Results for crystals that contain tungsten: formation energy, density and volume per atom

We calculated the formation energy, density and volume per atom of 8 crystals that contain tungsten with LDA, running GPAW, and the values are set out in the table below. Unlike the other columns, the mean atomic mass was not calculated but taken from the chemical formula.

| crystal | formation energy (eV/atom) | density (g/cm³) | mean atomic mass (u) | volume per atom (Å³) |
|---|---|---|---|---|
| W6C5 (C2/m) | 0.030 | 16.6 | 105.7 | 10.552 |
| WSiGe (Cm) | -0.214 | 11.3 | 94.9 | 13.890 |
| TiAlWC (P-6m2) | -0.425 | 8.7 | 67.7 | 12.903 |
| WSnS4 (P-6m2) | -0.531 | 6.3 | 71.8 | 18.846 |
| VW2N3 (R32) | -0.960 | 13.7 | 76.8 | 9.303 |
| NbWS4 (P-3m1) | -1.133 | 6.4 | 67.5 | 17.580 |
| TiWO5 (I4mm) | -2.689 | 4.4 | 44.5 | 16.833 |
| ZrWO5 (I4mm) | -2.863 | 4.5 | 50.7 | 18.777 |

As a tendency, the volume per atom decreased across the table as the density increased. An exception was found in WSnS4 and TiWO5. Although the density was higher for WSnS4 (6.3 g/cm³) than for TiWO5 (4.4 g/cm³), the volume per atom of WSnS4 was larger: 18.846 Å³ against 16.833 Å³. WSnS4 was the denser of the two even though its volume per atom was larger. The reason was the mass of its atoms: their mean mass was 71.8 u, against 44.5 u for TiWO5, and density is the mean atomic mass divided by the volume per atom. The values of the volume per atom spanned the range between VW2N3, with 9.303 Å³, and WSnS4, with 18.846 Å³.